## Crystals of space group C2 that contain tin: calculated band gaps

Below are 7 crystals of space group C2 that contain tin. Their band gaps come from LDA calculations carried out in SIESTA 5.4.2. Before these calculations, the crystal structures had been relaxed with r2SCAN. The formula alone fixes the mean atomic mass, so this column is not a calculated result.

| crystal | band gap (eV) | mean atomic mass (u) |
|---|---|---|
| Au9HgSn2 | 0.000 | 184.23 |
| Ge7Sn5 | 0.000 | 91.83 |
| Mg2Ag4GeSnSe8 | 0.319 | 81.45 |
| Si5SnC6 | 1.358 | 27.60 |
| CdGe2SnO7 | 1.812 | 44.40 |
| WSnO5 | 2.183 | 54.65 |
| Mg2SiSnN4 | 2.359 | 31.43 |

A larger band gap tends to go with a lower mean atomic mass in this table. For WSnO5 and Si5SnC6, the band gap is 2.183 eV and 1.358 eV, and the mean atomic mass is 54.65 u and 27.60 u. Here the crystal with the larger band gap has the higher mean atomic mass, against the tendency.